Here we have 17 crystals that contain oxygen, and the table gives their net spin moments per atom as we calculate them with PBEsol in FLEUR. Unlike the other columns, the mean atomic mass follows from the formula rather than from the calculations.

```json
[
  {"crystal": "Gd2O3 (P-4m2)", "mean atomic mass (u)": 72.5, "net moment per atom (μB)": 2.80},
  {"crystal": "SrMn7O12 (Im-3)", "mean atomic mass (u)": 33.2, "net moment per atom (μB)": 1.34},
  {"crystal": "MnCoO2 (P-3m1)", "mean atomic mass (u)": 36.5, "net moment per atom (μB)": 1.06},
  {"crystal": "Li2MnO2 (P-3m1)", "mean atomic mass (u)": 20.2, "net moment per atom (μB)": 1.00},
  {"crystal": "MoO2 (fluorite)", "mean atomic mass (u)": 42.6, "net moment per atom (μB)": 0.66},
  {"crystal": "BiFeO3 (R3c)", "mean atomic mass (u)": 62.6, "net moment per atom (μB)": 0.64},
  {"crystal": "Ca3MnO4 (C2/m)", "mean atomic mass (u)": 29.9, "net moment per atom (μB)": 0.62},
  {"crystal": "PrVO3 (cubic perovskite)", "mean atomic mass (u)": 48.0, "net moment per atom (μB)": 0.48},
  {"crystal": "FeRuBi2O6 (R3)", "mean atomic mass (u)": 67.1, "net moment per atom (μB)": 0.38},
  {"crystal": "PrBi2IO4 (P4/mmm)", "mean atomic mass (u)": 93.7, "net moment per atom (μB)": 0.23},
  {"crystal": "PrBi2BrO4 (P4/mmm)", "mean atomic mass (u)": 87.8, "net moment per atom (μB)": 0.23},
  {"crystal": "PrBi2ClO4 (P4/mmm)", "mean atomic mass (u)": 82.3, "net moment per atom (μB)": 0.23},
  {"crystal": "Ir2Pb2O5 (P4/mmm)", "mean atomic mass (u)": 97.6, "net moment per atom (μB)": 0.17},
  {"crystal": "TiNbO4 (I-4m2)", "mean atomic mass (u)": 34.1, "net moment per atom (μB)": 0.09},
  {"crystal": "Zr2TiTaO8 (C2/m)", "mean atomic mass (u)": 44.9, "net moment per atom (μB)": 0.07},
  {"crystal": "Ca3VO4 (Pm-3m)", "mean atomic mass (u)": 29.4, "net moment per atom (μB)": 0.00},
  {"crystal": "MnO (R-3m)", "mean atomic mass (u)": 35.5, "net moment per atom (μB)": 0.00}
]
```

Net spin moment per atom goes up and down with no clear relation to mean atomic mass in these crystals.